### Effective hole mass and band gap for a set of crystals that contain sulfur

The 6 crystals that contain sulfur in the table are listed with their effective hole mass and band gap. These were obtained from calculations with PBEsol in Elk. The structures used here are those relaxed with PBE.

| crystal | hole mass (mₑ) | band gap (eV) |
|---|---|---|
| CdS (wurtzite) | 0.306 | 1.0 |
| MgPbSeS (R3m) | 0.284 | 0.7 |
| Cs2Na2TeS (P4mm) | 1.072 | 1.9 |
| Ga2CS (P3m1) | 0.290 | 1.0 |
| CaS (rock salt) | 0.487 | 2.3 |
| CeSO (half-Heusler) | 1.231 | 1.1 |

Crystals with a larger effective hole mass mostly have a larger band gap as well. An exception: CeSO, with a larger effective hole mass than CaS (1.231 mₑ against 0.487 mₑ), has a band gap of 1.1 eV, which is smaller than the 2.3 eV of CaS. The largest band gap belongs to CaS (2.3 eV), the smallest band gap to MgPbSeS (0.7 eV).